Table of work function and density of states near the Fermi level, films with (10-10) faces

The table lists 11 films with (10-10) faces with their work function and density of states near the Fermi level, calculated with LDA in GPAW. The calculations used structures previously relaxed with PBE.

```
crystal	crystal structure	film	work function (eV)	DOS within 0.2 eV of the Fermi level (states/eV per atom)
TaNb2N3(10-10)	–	8 Å, Ta at the surface	4.23	0.479
InP(10-10)	NiAs type	6.7 Å	5.45	0.492
Al3Cu2(10-10)	P-3m1	3.6 Å	4.53	0.564
Ta2N(10-10)	CdI2 type	13.4 Å	4.21	0.567
TaVC2(10-10)	R-3m	4.4 Å	4.75	0.614
TaNb3C2(10-10)	–	11 Å, Ta at the surface	3.90	0.784
VMoAs2(10-10)	P-3m1	5.7 Å	4.95	0.906
FeGe(10-10)	P6/mmm	7.2 Å	4.68	1.040
TiAl(10-10)	P-3m1	7.7 Å	4.14	1.121
Fe3Si2Pb(10-10)	–	7 Å, Pb at the surface	4.52	1.160
FeSe(10-10)	wurtzite	13.5 Å	5.22	1.225
```

The density of states near the Fermi level is of no clear help in judging the work function for these crystals. The largest work function in the table is found for InP(10-10) (5.45 eV), the smallest for TaNb3C2(10-10) (3.90 eV). The 4 crystals that contain tantalum have a mean work function of 4.27 eV, the others one of 4.78 eV.